The table lists the mean nearest-neighbour distance, surface energy and band gap of 11 films with (11-20) faces, calculated with PBEsol in GPAW 26.7.0.

```
crystal           crystal structure    film  mean nearest-neighbour distance (Å)  surface energy (J/m²)  band gap (eV)
Al2AsP(11-20)                  P3m1   5.9 Å                               2.3652                  0.861          1.029
TiMoC(11-20)                   P3m1   7.5 Å                               2.0429                  3.284          0.000
HgSe(11-20)                wurtzite   6.5 Å                               2.6048                  0.191          1.080
ZrBeSi(11-20)              P6_3/mmc   3.7 Å                               2.3470                  2.423          0.000
Al3BiSbAs(11-20)               P3m1   6.4 Å                               2.5758                  0.590          0.000
Co2NiSiGe(11-20)               P3m1   3.8 Å                               2.3074                  1.908          0.000
GaAlAs2(11-20)                 P3m1  12.0 Å                               2.4404                  0.676          1.116
TaB2(11-20)                  P6/mmm   4.6 Å                               1.9758                  2.951          0.000
Co2AsI(11-20)                 P-6m2  10.8 Å                               2.3860                  0.601          0.000
AlAs(11-20)                wurtzite  12.1 Å                               2.4373                  0.737          1.500
CdTe(11-20)                wurtzite  11.5 Å                               2.7637                  0.246          1.507
```

- No crystal in the table exceeds TiMoC(11-20) in surface energy, at 3.284 J/m², and none falls below HgSe(11-20), at 0.191 J/m².
- The mean nearest-neighbour distance broadly decreases as the surface energy increases across the table.
- One departure from this trend concerns TiMoC(11-20) and TaB2(11-20). Although the surface energy of TiMoC(11-20) is higher (3.284 J/m² versus 2.951 J/m²), its mean nearest-neighbour distance is larger (2.0429 Å versus 1.9758 Å).